# Computed density and volume per atom for crystals with the bcc structure

Calculated values of density and volume per atom for 13 crystals with the bcc structure are collected in the table. The calculations used BLYP+D4 in VASP.

```
crystal  density (g/cm³)  volume per atom (Å³)
Li                  0.59                  19.6
V                   6.38                  13.3
In                  6.81                  28.0
Zn                  7.03                  15.4
Sn                  7.07                  27.9
Sb                  7.35                  27.5
Fe                  8.25                  11.2
Ni                  9.02                  10.8
Mo                 10.13                  15.7
Ag                 10.19                  17.6
Pb                 10.90                  31.6
Ta                 16.30                  18.4
Au                 18.03                  18.1
```

With 31.6 Å³, Pb has the largest volume per atom in the table, while Ni has the smallest, 10.8 Å³. In this table the density and the volume per atom show no clear relation.

Since density is the mean atomic mass divided by the volume per atom, a mass in u and a volume in Å³ give u/Å³, and a factor of 1.6605 turns this into g/cm³. A clear contrast appears between Zn and Sn: nearly equal in density (7.03 g/cm³, 7.07 g/cm³), they differ in volume per atom (15.4 Å³, 27.9 Å³).